**Crystals with the cubic perovskite structure that contain hydrogen, calculated densities of states near the Fermi level**

Values of densities of states near the Fermi level for 6 crystals with the cubic perovskite structure that contain hydrogen follow. They were calculated with PBE in ABINIT 10.8.3. Structures were relaxed beforehand with PBEsol. Unlike the other columns, the mean atomic mass is taken from the formula.

<table>
<tr><th>crystal</th><th>mean atomic mass (u)</th><th>DOS within 0.2 eV of the Fermi level (states/eV per atom)</th></tr>
<tr><td>SrCuH3</td><td>30.84</td><td>0.05</td></tr>
<tr><td>NaHgH3</td><td>45.32</td><td>0.11</td></tr>
<tr><td>RbHgH3</td><td>57.82</td><td>0.13</td></tr>
<tr><td>AgHgH3</td><td>62.30</td><td>0.19</td></tr>
<tr><td>CuPbH3</td><td>54.75</td><td>0.21</td></tr>
<tr><td>AuHgH3</td><td>80.12</td><td>0.40</td></tr>
</table>

A higher density of states near the Fermi level tends to go with a higher mean atomic mass, with some exceptions. The trend does not hold for CuPbH3 and RbHgH3. CuPbH3 has the higher density of states near the Fermi level, 0.21 states/eV per atom against 0.13 states/eV per atom, but its mean atomic mass is lower, 54.75 u against 57.82 u. At 0.40 states/eV per atom, the density of states near the Fermi level of AuHgH3 is the highest density of states near the Fermi level in the table. At 0.05 states/eV per atom, that of SrCuH3 is the lowest density of states near the Fermi level.